Here we look at 12 crystals of space group P4mm. For each one, the elastic constant C13 and volume per atom were calculated with PET-OMat-S, using UPET.

\begin{tabular}{lrr}
\hline
crystal & C13 (GPa) & volume per atom (Å³) \\
\hline
K2Mg2BiSb & 11 & 33.68 \\
LaCeSb2Te2 & 25 & 30.59 \\
BaHfAl4Au4 & 71 & 20.64 \\
Cu2SnAsP & 44 & 19.98 \\
TiTaNb2 & 128 & 17.98 \\
MnCoPt6 & 168 & 14.90 \\
TaAlCoRu & 148 & 14.08 \\
Co3Pd3Pt2 & 135 & 13.86 \\
AlGaNiPd & 130 & 13.50 \\
MnCr3GaIn & 99 & 13.46 \\
Hf2TiVN4 & 113 & 10.67 \\
TaNbV2CN3 & 173 & 10.09 \\
\hline
\end{tabular}

The elastic constant C13 ranges from 11 GPa for K2Mg2BiSb up to 173 GPa for TaNbV2CN3. There is a tendency here: the higher the elastic constant C13, the smaller the volume per atom. It does not hold for every pair. Not every pair follows this. The volume per atom of MnCoPt6 (14.90 Å³) is larger than that of Hf2TiVN4 (10.67 Å³), even though MnCoPt6 has a higher elastic constant C13, 168 GPa against 113 GPa. Splitting the table in two is useful here: the 3 crystals that contain cobalt average 150 GPa in elastic constant C13, and the others average 88 GPa.